For 12 crystals that contain niobium, the maximum zone-centre phonon frequency without LO shift and volume per atom were obtained from PBEsol calculations carried out with the unnamed code, and the results are collected in the following table.

| crystal | structure | max. phonon at Γ, no LO shift (cm⁻¹) | volume per atom (Å³) |
|---|---|---|---|
| TiNbCN | I4_1md | 667.44 | 10.217 |
| Hf2NbAlO8 | I-4 | 796.56 | 10.429 |
| NbCo6Mo | P4/mmm | 250.90 | 11.479 |
| Ta4NbC4 | I4/m | 725.61 | 11.960 |
| NbSiC2 | R3m | 698.97 | 12.144 |
| TiNb2GeC4 | P3m1 | 637.51 | 13.142 |
| NbV2WSi4 | Pmm2 | 443.01 | 14.037 |
| NbRhIr2 | P4/mmm | 206.25 | 14.483 |
| Ti2NbMoSi4 | Pmm2 | 426.43 | 14.857 |
| TaNb3P4 | C2 | 410.13 | 15.529 |
| MgNbMo2 | P2/m | 352.17 | 16.404 |
| NbGe3 | I4/mmm | 188.97 | 16.788 |

Among the crystals in the table, NbGe3 has the largest volume per atom, at 16.788 Å³, while TiNbCN has the smallest, at 10.217 Å³. A higher maximum zone-centre phonon frequency without LO shift is usually accompanied by a smaller volume per atom in this table.

Not every pair follows the trend. NbV2WSi4, whose maximum zone-centre phonon frequency without LO shift is higher than that of NbCo6Mo (443.01 cm⁻¹ versus 250.90 cm⁻¹), has a volume per atom of 14.037 Å³, which is larger than the 11.479 Å³ found for NbCo6Mo. Splitting the table into the 4 crystals that contain carbon and the remainder gives mean volumes per atom of 11.866 Å³ and 14.251 Å³, respectively.